# A table of crystals that contain magnesium and their elastic constant C44 and bulk modulus

Here we look at 17 crystals that contain magnesium. For each one, the table gives the elastic constant C44 and bulk modulus, calculated with PBE using the unnamed code.

| crystal | structure | C44 (GPa) | bulk modulus (GPa) |
|---|---|---|---|
| MgTiGeSnO6 | R3 | 43.03 | 101 |
| Mg2Cd4TeS5 | P3m1 | 14.04 | 49 |
| Mg3SnO | Pm-3m | 48.75 | 70 |
| Mg3TeS2 | P3m1 | 13.21 | 45 |
| Mg3Cd3Se5S | P3m1 | 13.79 | 46 |
| MgTiO3 | R-3 | 73.03 | 160 |
| MgZnSe2 | P4/mmm | 37.44 | 65 |
| MgHgS2 | P-4m2 | 25.26 | 53 |
| MgZn2Te3 | P3m1 | 14.83 | 39 |
| MgCuO3 | R-3 | 60.99 | 145 |
| Sr2MgBiO6 | Fm-3m | 43.26 | 104 |
| Mg2SnSe3 | P-3m1 | 36.57 | 56 |
| Mg2ZrTiS6 | R3 | 28.87 | 72 |
| MgZn2S3 | P3m1 | 22.09 | 64 |
| Mg2ZrSiO6 | R3 | 77.12 | 150 |
| Mg6Zn2PN | P4/mmm | 20.47 | 51 |
| MgTe | wurtzite | 10.60 | 34 |

The highest elastic constant C44 belongs to Mg2ZrSiO6 (77.12 GPa), and the lowest to MgTe (10.60 GPa). Crystals with a higher bulk modulus mostly have a higher elastic constant C44 as well. MgTiGeSnO6 and Mg3SnO go against this. With 101 GPa, MgTiGeSnO6 has the higher bulk modulus (for Mg3SnO it is 70 GPa), but the elastic constant C44 of MgTiGeSnO6, 43.03 GPa, is lower than that of Mg3SnO, 48.75 GPa. Mg3Cd3Se5S and MgZn2Te3 are another exception: Mg3Cd3Se5S has the higher bulk modulus (46 GPa against 39 GPa), yet its elastic constant C44 is lower than that of MgZn2Te3 (13.79 GPa against 14.83 GPa). Averaged over the 6 crystals that contain oxygen, the elastic constant C44 is 57.70 GPa. Over all the others, it is 21.56 GPa.